Table of volume per atom, band gap and density: crystals that contain selenium

The table lists volume per atom, band gap and density for 7 crystals that contain selenium. All values were calculated with r2SCAN in VASP 6.6.1.

```
crystal     structure  volume per atom (Å³)  band gap (eV)  density (g/cm³)
Zr3HfSe8         R-3m                22.431            0.0             6.69
ZrSiSe         P4/nmm                18.614            0.0             5.90
SiGeSn2Se8       Pmmm                25.352            0.0             5.29
In5AgSe8        F-43m                26.569            0.0             5.86
GaAgSe2         I-42d                24.855            0.8             5.60
Cd8Se5S3          R3m                27.579            1.1             5.23
SrMgSe2        P4/mmm                26.361            1.5             4.25
```

Crystals with a larger volume per atom mostly have a lower density. Against the trend, In5AgSe8 has a larger volume per atom than SiGeSn2Se8, 26.569 Å³ against 25.352 Å³, and a density that is higher, 5.86 g/cm³ against 5.29 g/cm³. Mean atomic mass decides it. For In5AgSe8 it is 94 u, for SiGeSn2Se8 only 81 u. Because density is mean atomic mass over volume per atom, In5AgSe8 ends up denser than SiGeSn2Se8 in spite of its larger volume per atom. Of all entries, Cd8Se5S3 shows the largest volume per atom (27.579 Å³) and ZrSiSe the smallest (18.614 Å³). The volume per atom of In5AgSe8 (26.569 Å³) hardly differs from that of SrMgSe2 (26.361 Å³). Their density, at 5.86 g/cm³ and 4.25 g/cm³, differs a good deal.